## Calculated density, maximum zone-centre phonon frequency without LO shift and mean nearest-neighbour distance for crystals that contain indium

The table below lists the density, maximum zone-centre phonon frequency without LO shift and mean nearest-neighbour distance of 8 crystals that contain indium, all calculated with r2SCAN in VASP 6.6.1.

```
crystal      structure  density (g/cm³)  max. phonon at Γ, no LO shift (cm⁻¹)  mean nearest-neighbour distance (Å)
NbInO4           I-4m2             5.39                                663.42                                2.007
ScIn5N6          P-4m2             6.29                                629.03                                2.152
InBSbP             R3m             5.27                                680.95                                2.198
Al2GaInP4         P3m1             3.47                                450.22                                2.388
In4AsP3           Pmm2             4.93                                330.93                                2.567
GaIn3SbAs3        Pmm2             5.52                                235.41                                2.619
InCdAgSiSe4        I-4             4.89                                217.19                                2.636
In4SbAs2P         P3m1             5.38                                305.26                                2.641
```

Crystals with a higher maximum zone-centre phonon frequency without LO shift mostly have a smaller mean nearest-neighbour distance, although this is a tendency rather than a strict rule. The tendency does not hold for InBSbP and NbInO4. The maximum zone-centre phonon frequency without LO shift of InBSbP is higher, 680.95 cm⁻¹ against 663.42 cm⁻¹, but its mean nearest-neighbour distance, 2.198 Å, is larger than that of NbInO4, 2.007 Å. No crystal in the table exceeds InBSbP in maximum zone-centre phonon frequency without LO shift (680.95 cm⁻¹), and none falls below InCdAgSiSe4 (217.19 cm⁻¹).